Table of band gap and density for crystals that contain antimony

The following table gives band gap and density for 10 crystals that contain antimony. The values were obtained with BLYP+D3(BJ), as implemented in SIESTA 5.4.2. Only the chemical formula is needed for the mean atomic mass, so it is not a result of the calculations.

| crystal | band gap (eV) | mean atomic mass (u) | density (g/cm³) |
|---|---|---|---|
| Al2In6SbAsP6 (Cm) | 0.526 | 70.3 | 4.501 |
| In6SbAs4P (Cm) | 0.000 | 95.1 | 5.328 |
| AlIn3SbP3 (Aem2) | 0.268 | 73.3 | 4.565 |
| In3SbAs2 (Cmc2_1) | 0.000 | 102.7 | 5.476 |
| Al2In2BiSbAs2 (Pmm2) | 0.000 | 95.5 | 5.382 |
| AlGa3TlSb5 (R3m) | 0.000 | 104.9 | 5.633 |
| Al2Ga2SbAs3 (Amm2) | 0.434 | 67.5 | 4.576 |
| Ga7Sb4P3 (R3m) | 0.000 | 76.3 | 4.974 |
| Mg3Sb2 (P-3m1) | 0.311 | 63.3 | 4.207 |
| AlInSbAs (Pmm2) | 0.261 | 84.6 | 4.893 |

In general, the band gap is smaller where the density is higher. The tendency fails for Al2In6SbAsP6 and Mg3Sb2. Although Al2In6SbAsP6 has the higher density, 4.501 g/cm³ against 4.207 g/cm³, its band gap of 0.526 eV is larger than the 0.311 eV of Mg3Sb2.